Using UPET at the PET-OMat-S level, we calculated the bulk modulus and transverse speed of sound of 21 crystals of four elements. The table summarizes the results.

```
crystal              bulk modulus (GPa)  transverse speed of sound (km/s)
Al3BP2N2 (Pm)                       134                              5.17
Mg2SiGeN4 (Pc)                      157                              5.01
HfTi3AlN3 (P-6m2)                   185                              4.37
Nb2Cr2SiC3 (P3m1)                   209                              4.13
AlGa2PN2 (I-4m2)                    128                              3.96
LaAl2BiO6 (R3)                      156                              3.59
Mg2ZnCdO4 (R-3m)                    146                              3.56
Al3CoNiCu (P4mm)                    145                              3.45
Mg2WGeO6 (R3)                       129                              2.99
MnFe4Co2Ni3 (P4mm)                  145                              2.99
Fe3CoNi5Pt3 (Pmmm)                  172                              2.93
Al3Co4SiGe4 (I-42m)                 124                              2.69
HfNb2WN2 (P4mm)                     226                              2.40
TiCoPt3Si10 (R3m)                   131                              2.39
Mg2AlCuSe4 (I-42m)                   54                              2.39
AlGaBiP (P1)                         50                              2.28
Zn2Cd2Te3Se (Pmm2)                   40                              1.81
SrTiBePb2 (P4/nmm)                   50                              1.71
Mg2Hg4Te3S3 (P3m1)                   39                              1.51
MgZnPb2Te4 (Cm)                      31                              1.44
Cs8BaPbBr12 (R-3)                     9                              1.12
```

With 5.17 km/s, Al3BP2N2 shows the highest transverse speed of sound. Cs8BaPbBr12 shows the lowest, with 1.12 km/s. Crystals with a higher transverse speed of sound tend to have a higher bulk modulus as well. The trend does not hold for Al3BP2N2 and HfNb2WN2. Although the transverse speed of sound of Al3BP2N2 is higher (5.17 km/s versus 2.40 km/s), its bulk modulus, 134 GPa, is lower than that of HfNb2WN2, 226 GPa. A further exception is AlGa2PN2: its transverse speed of sound is higher than that of Fe3CoNi5Pt3 (3.96 km/s against 2.93 km/s), yet its bulk modulus is lower (128 GPa against 172 GPa).